# Crystals of space group Cm that contain phosphorus compared by band gaps

Calculations with r2SCAN in VASP give the band gaps of the 17 crystals of space group Cm that contain phosphorus collected in the table. The geometries were not relaxed with the method used here but beforehand with PBEsol. The mean atomic mass follows from the formula of each crystal and is not among the calculated results.

```
crystal	mean atomic mass (u)	band gap (eV)
Al2B2PN3	18.6	0.000
Ga2B4P3N3	26.5	0.000
InB2PN2	32.6	0.966
Al3Ga3PN5	32.6	0.248
GaAlP2	39.7	1.897
Al5InAs2P4	43.6	2.048
Ga2PN	46.1	0.241
Al7InSb2As2P4	51.3	0.976
Al4SbAs2P	51.3	1.195
Al3SbAsP	51.4	1.145
AlGa3As2P2	56.0	1.555
K4AgAuP2	65.4	1.274
GaSb3P4	69.9	0.000
TaNb3P4	72.9	0.000
Al5In3Sb4As2P2	73.6	0.882
Bi2Sb2P3Br3	99.4	0.000
Ta5NbAs2P4	105.9	0.000
```

Compare TaNb3P4 and Al5In3Sb4As2P2. Their mean atomic mass is almost equal, at 72.9 u and 73.6 u, whereas the band gap is 0.000 eV for the one and 0.882 eV for the other. There is no obvious connection here between mean atomic mass and band gap. If we separate the 9 crystals that contain aluminium from the rest, we find a mean band gap of 1.105 eV for them and of 0.310 eV for the others.